For 13 films with (010) faces that contain oxygen, we calculated the band gap and surface energy with PBE, using GPAW 26.7.0. The results are collected in the table below.

```
crystal       crystal structure    film  band gap (eV)  surface energy (J/m²)
TeO2(010)            P2_12_12_1   5.1 Å          3.064                  0.283
TiCrO4(010)                Cmmm  13.0 Å          0.000                  0.381
TiTaO4(010)                Cmmm  10.2 Å          0.000                  0.457
Ta2O5(010)                 Pmmn   6.6 Å          1.916                  0.649
Mg2ZnO3(010)               Immm   8.5 Å          2.413                  0.782
HfSnO4(010)              P2_1/m   7.0 Å          2.828                  0.966
MgZn3O4(010)                 Cm   6.6 Å          1.792                  0.991
IrWO4(010)                 Cmmm   6.8 Å          0.000                  0.994
TiSiO4(010)                Cmmm   9.6 Å          0.620                  1.071
Si3GeO8(010)               Immm   9.1 Å          2.863                  1.102
Mg3CdO4(010)                 Cm   5.1 Å          1.932                  1.119
SnSiO4(010)                Cmmm  16.3 Å          1.232                  1.162
ZrHfO4(010)                  Pc  10.1 Å          3.353                  1.677
```

A mean band gap of 0.207 eV is found for the 3 crystals that contain titanium, compared with 2.139 eV for the rest. Within this table, the band gap and the surface energy show no clear relation.